**Crystals of two elements: minimum direct gaps**

For 13 crystals of two elements, the table gives the minimum direct gaps obtained from LDA calculations in FLEUR. Before these calculations, all structures were relaxed with PBE+D3(BJ). Unlike the other columns, the mean atomic mass comes from the formula rather than from the calculations.

```
crystal  structure  mean atomic mass (u)  minimum direct gap (eV)
Bi2Te3        R-3m                160.15                     0.18
CuCl      wurtzite                 49.50                     0.50
In2S3         R-3m                 65.16                     0.78
AgI       wurtzite                117.39                     1.07
Sc2Se3        R-3m                 65.37                     1.63
CdCl2     fluorite                 61.10                     2.12
CdI2          P3m1                122.07                     2.19
CdI2     CdI2 type                122.07                     2.29
BaI2         P-62m                130.38                     2.77
SiS2         I-42d                 30.74                     2.78
MgI2          R-3m                 92.70                     3.49
MgBr2    CdI2 type                 61.37                     4.04
BeBr2         Ibam                 56.27                     5.11
```

Among these crystals, BeBr2 has the largest minimum direct gap, at 5.11 eV, while Bi2Te3 has the smallest, at 0.18 eV. In this table, the minimum direct gap and the mean atomic mass show no clear relation. Although the minimum direct gap of BaI2 (2.77 eV) is close to that of SiS2 (2.78 eV), the mean atomic masses are clearly apart, 130.38 u and 30.74 u.